The table below lists the volume per atom, effective electron mass and band gap of 8 crystals that contain gallium, all calculated with PBEsol in GPAW 26.7.0.

| crystal | volume per atom (Å³) | electron mass (mₑ) | band gap (eV) |
|---|---|---|---|
| Rb2K2AlGa3H16 (Fmmm) | 12.077 | 0.565 | 0.340 |
| NaGa2AgSe4 (I-4) | 25.539 | 0.118 | 0.910 |
| SrGa2As2 (P2_1/c) | 23.754 | 0.309 | 0.940 |
| AlGaS3 (R3c) | 17.628 | 0.174 | 1.573 |
| NaGaSe2 (I-42d) | 26.258 | 0.203 | 1.738 |
| LiGaS2 (Pca2_1) | 20.428 | 0.354 | 2.154 |
| NaGaH4 (P4_2/nmc) | 12.233 | 0.417 | 3.557 |
| Al3GaF12 (Im-3m) | 12.448 | 0.605 | 6.071 |

Of the crystals listed, Al3GaF12 has the largest effective electron mass, 0.605 mₑ, and NaGa2AgSe4 the smallest, 0.118 mₑ. If the crystals are compared in pairs, the one with the larger effective electron mass mostly has the smaller volume per atom. An exception is found in SrGa2As2 and AlGaS3, where the crystal with the larger effective electron mass, SrGa2As2 (0.309 mₑ against 0.174 mₑ), has the larger volume per atom, 23.754 Å³ against 17.628 Å³.

The band gaps from PBEsol are, as a rule, smaller than measured band gaps.